## Crystals of two elements: basal-plane product of resistivity and mean free path and mean nearest-neighbour distance

This table contains 6 crystals of two elements with their basal-plane product of resistivity and mean free path and mean nearest-neighbour distance, calculated with PBE in VASP.

| crystal | structure | basal-plane product of resistivity and mean free path (×10⁻¹⁶ Ω m²) | mean nearest-neighbour distance (Å) |
|---|---|---|---|
| Al3Cu | P4/mmm | 6.69 | 2.670 |
| ZrHf | P-6m2 | 16.26 | 3.152 |
| TaAl2 | P6/mmm | 11.66 | 2.663 |
| VP2 | P6/mmm | 5.31 | 2.471 |
| LiMg | P4/mmm | 9.73 | 2.972 |
| TiGa3 | I4/mmm | 14.13 | 2.688 |

The data show a general tendency for mean nearest-neighbour distance to increase as basal-plane product of resistivity and mean free path increases. TaAl2 departs from the tendency relative to Al3Cu: basal-plane product of resistivity and mean free path 11.66 ×10⁻¹⁶ Ω m² against 6.69 ×10⁻¹⁶ Ω m², mean nearest-neighbour distance 2.663 Å against 2.670 Å. Its mean nearest-neighbour distance is thus smaller although its basal-plane product of resistivity and mean free path is larger. Mean nearest-neighbour distance: maximum 3.152 Å for ZrHf, minimum 2.471 Å for VP2.